# Computed effective hole mass and band gap for crystals of three elements

For 11 crystals of three elements, the table gives the effective hole mass and band gap, all calculated in VASP at the PBE level. Band gaps from PBE tend to be smaller than those found by measurement.

```
crystal    structure  hole mass (mₑ)  band gap (eV)
BiHS          P4/nmm           0.491           0.43
Ga5SbP4         Imm2           0.285           0.47
SnPTe3        P2_1/c           1.213           0.49
Ga7Sb3P4          R3           0.104           0.61
Al6InSb7         R3m           0.176           0.70
MnAl2Te4       I-42m           0.708           0.74
Na3PSe4      P-42_1c           0.813           1.12
Mg5Te3Se2        R3m           0.505           1.75
LaScO3          P2/m           1.545           2.81
Ta2PbO6           R3           2.390           3.03
Rb2MoO4         C2/m           4.149           4.35
```

Rb2MoO4 comes out on top for band gap with 4.35 eV, while BiHS sits at the bottom with 0.43 eV. The effective hole mass and the band gap mostly move together, so a larger effective hole mass usually means a larger band gap.

BiHS doesn't follow this tendency: its effective hole mass is larger than that of Ga7Sb3P4 (0.491 mₑ against 0.104 mₑ), yet its band gap is smaller (0.43 eV against 0.61 eV). The 3 crystals that contain oxygen have a mean band gap of 3.40 eV, the others one of 0.79 eV.